# Point defects in crystals that contain chlorine: maximum shift of a host atom and maximum atomic spin moment

The table below lists the maximum shift of a host atom and maximum atomic spin moment of 17 point defects in crystals that contain chlorine, all calculated with PBE+D3(BJ) in VASP.

| crystal | crystal structure | defect | max. shift of a host atom (Å) | max. spin moment of an atom (μB) |
|---|---|---|---|---|
| Hf2BrN2Cl | R3m | Hf vacancy (site 2 of 2), cell of 23 atoms | 0.168 | 0.347 |
| MgCl2 | R-3m | Cl vacancy, cell of 35 atoms | 0.079 | 0.034 |
| ZnCuCl4 | P-4m2 | Zn-on-Cu antisite, cell of 24 atoms | 0.042 | 0.499 |
| MnCl2 | P4_2/nmc | Mn vacancy, cell of 23 atoms | 0.356 | 4.284 |
| BiTeCl | P6_3mc | Bi interstitial, −1% biaxial strain in the (0001) plane, cell of 25 atoms | 2.577 | 0.258 |
| HfCl4 | P2/c | Cl vacancy (2-fold site), cell of 29 atoms | 0.775 | 0.299 |
| ZrTiBr3Cl3 | P31m | Cl vacancy, cell of 23 atoms | 0.255 | 0.747 |
| ZrHfN2Cl2 | R3m | Zr vacancy, cell of 23 atoms | 0.147 | 0.347 |
| Mg2BrCl3 | P3m1 | Cl vacancy (site 3 of 3), cell of 23 atoms | 0.040 | 0.033 |
| Zn2NCl | P3m1 | Zn vacancy (3-fold site), +2% biaxial strain in the (0001) plane, cell of 35 atoms | 0.335 | 0.327 |
| Mg3Cl5F | P3m1 | F vacancy, cell of 35 atoms | 0.100 | 0.031 |
| ZrPCl | P3m1 | Cl vacancy, +0.8% biaxial strain in the (0001) plane, cell of 26 atoms | 0.114 | 0.082 |
| NbS2Cl2 | C2/m | Cl vacancy, cell of 29 atoms | 0.177 | 0.518 |
| ZrCl4 | P2/c | Cl vacancy (2-fold site), cell of 29 atoms | 0.383 | 0.358 |
| AlCl3 | C2/m | Cl vacancy (site 1 of 2), −1.5% biaxial strain in the (001) plane, cell of 31 atoms | 0.269 | 0.091 |
| TiCl3 | P6_3/mcm | Ti vacancy, cell of 23 atoms | 0.363 | 0.000 |
| BiSCl | Pnma | Cl interstitial, cell of 25 atoms | 0.650 | 0.227 |

Knowing the maximum shift of a host atom of a crystal here says little about its maximum atomic spin moment. Although the Mn vacancy in MnCl2 and the Ti vacancy in TiCl3 share nearly the same maximum shift of a host atom (0.356 Å and 0.363 Å), they differ clearly in maximum atomic spin moment, with 4.284 μB and 0.000 μB.